Results for crystals that contain oxygen: longitudinal speed of sound, bulk modulus, Poisson's ratio and mean nearest-neighbour distance

Calculations with MACE-MPA-0 in MACE provide the longitudinal speed of sound, bulk modulus, Poisson's ratio and mean nearest-neighbour distance of 13 crystals that contain oxygen, which are set out in the table below.

<table>
<tr><th>crystal</th><th>structure</th><th>longitudinal speed of sound (km/s)</th><th>bulk modulus (GPa)</th><th>Poisson's ratio</th><th>mean nearest-neighbour distance (Å)</th></tr>
<tr><td>TaNbP2O10</td><td>P4mm</td><td>6.201</td><td>101.4</td><td>0.2543</td><td>1.614</td></tr>
<tr><td>In2PO5</td><td>P-1</td><td>5.242</td><td>87.5</td><td>0.2806</td><td>1.785</td></tr>
<tr><td>InPO4</td><td>Cmmm</td><td>7.643</td><td>192.8</td><td>0.2744</td><td>1.786</td></tr>
<tr><td>TiWO5</td><td>Pmn2_1</td><td>6.470</td><td>146.4</td><td>0.3212</td><td>1.845</td></tr>
<tr><td>ScAlCu2O4</td><td>P-6m2</td><td>6.616</td><td>137.5</td><td>0.3380</td><td>1.902</td></tr>
<tr><td>NbO2</td><td>P4_2/mnm</td><td>7.602</td><td>230.0</td><td>0.3573</td><td>2.024</td></tr>
<tr><td>LuNbO4</td><td>Cmmm</td><td>6.268</td><td>171.6</td><td>0.3030</td><td>2.040</td></tr>
<tr><td>LiCuO2</td><td>R-3m</td><td>6.189</td><td>116.8</td><td>0.3146</td><td>2.049</td></tr>
<tr><td>Al2CdSO3</td><td>R-3m</td><td>6.550</td><td>140.6</td><td>0.3556</td><td>2.069</td></tr>
<tr><td>BaSrAu4O8</td><td>I-4</td><td>3.840</td><td>82.6</td><td>0.3119</td><td>2.133</td></tr>
<tr><td>LaBiO4</td><td>C2/c</td><td>4.801</td><td>108.5</td><td>0.3079</td><td>2.167</td></tr>
<tr><td>NbO2</td><td>fluorite</td><td>7.467</td><td>276.4</td><td>0.3963</td><td>2.188</td></tr>
<tr><td>La3TiO6</td><td>Pm</td><td>5.130</td><td>110.1</td><td>0.3502</td><td>2.216</td></tr>
</table>

As a rough tendency, rather than a strict rule, the bulk modulus is higher for those crystals whose longitudinal speed of sound is higher. ScAlCu2O4 runs against this tendency: its longitudinal speed of sound of 6.616 km/s is higher than that of LuNbO4 (6.268 km/s), yet its bulk modulus, 137.5 GPa, is lower than the 171.6 GPa found for LuNbO4. A further exception is found for TaNbP2O10 and La3TiO6. Of the two, TaNbP2O10 has the higher longitudinal speed of sound (6.201 km/s against 5.130 km/s), yet its bulk modulus of 101.4 GPa is lower than the 110.1 GPa of La3TiO6. The highest bulk modulus in the table is found for NbO2 (fluorite), namely 276.4 GPa, and the lowest for BaSrAu4O8, namely 82.6 GPa. For the 4 crystals that contain niobium, the bulk modulus averages 194.8 GPa, whereas for the remaining crystals it averages 124.8 GPa.

These results say nothing about whether each crystal can be made in practice, and some of the structures considered are purely hypothetical.